The table below gives defect formation energy and density of states near the Fermi level for 16 point defects in crystals that contain germanium, calculated with PBE using CP2K 2026.2.

```
crystal     crystal structure                                             defect  defect formation energy (eV)  DOS within 0.4 eV of the Fermi level (states/eV per atom)
Si4GeC                   Imm2                Si-on-Ge antisite, cell of 30 atoms                          −0.5                                                      0.061
SiGeSn2                   R3m                       Ge vacancy, cell of 27 atoms                          −0.1                                                      0.274
Si3Ge4C                  P3m1  Ge-on-Si antisite (site 3 of 3), cell of 32 atoms                           0.1                                                      0.088
GeSb2Te3Se                R3m  Te-on-Sb antisite (site 2 of 2), cell of 28 atoms                           0.1                                                      0.381
Ti8Si7Ge                 P2/m  Ge-on-Si antisite (site 2 of 5), cell of 32 atoms                           0.3                                                      0.612
WMoSi2Ge2                  Cm                 W-on-Mo antisite, cell of 36 atoms                           0.6                                                      0.197
NaAlGe                 P4/nmm                Ge-on-Al antisite, cell of 24 atoms                           0.6                                                      0.184
NiPdGe                 P4/nmm                       Ni vacancy, cell of 23 atoms                           0.8                                                      0.247
Zr4ZnGeC2               P-6m2                       Zn vacancy, cell of 31 atoms                           1.5                                                      0.504
WSiGe                    I4mm                       Si vacancy, cell of 26 atoms                           1.5                                                      0.356
ScAuGe                 P6_3mc                Ge-on-Au antisite, cell of 36 atoms                           2.0                                                      0.351
Si2GeC                  P-4m2                  Ge interstitial, cell of 33 atoms                           2.2                                                      0.181
W2MoSi4Ge2                 Cm                   N interstitial, cell of 28 atoms                           2.5                                                      0.210
Si3Ge2C                    Cm                  Ge interstitial, cell of 37 atoms                           2.6                                                      0.102
Si6Ge5C                  P3m1         Si vacancy (site 6 of 6), cell of 35 atoms                           2.8                                                      0.156
MoGe2                    Pnma        Ge vacancy (10-fold site), cell of 23 atoms                           3.1                                                      0.447
```

Knowing the density of states near the Fermi level of a crystal in this table tells you little about its defect formation energy. With densities of states near the Fermi level of 0.184 states/eV per atom and 0.181 states/eV per atom, the Ge-on-Al antisite in NaAlGe and the Ge interstitial in Si2GeC are nearly alike in this respect. Their defect formation energies, however, are 0.6 eV and 2.2 eV.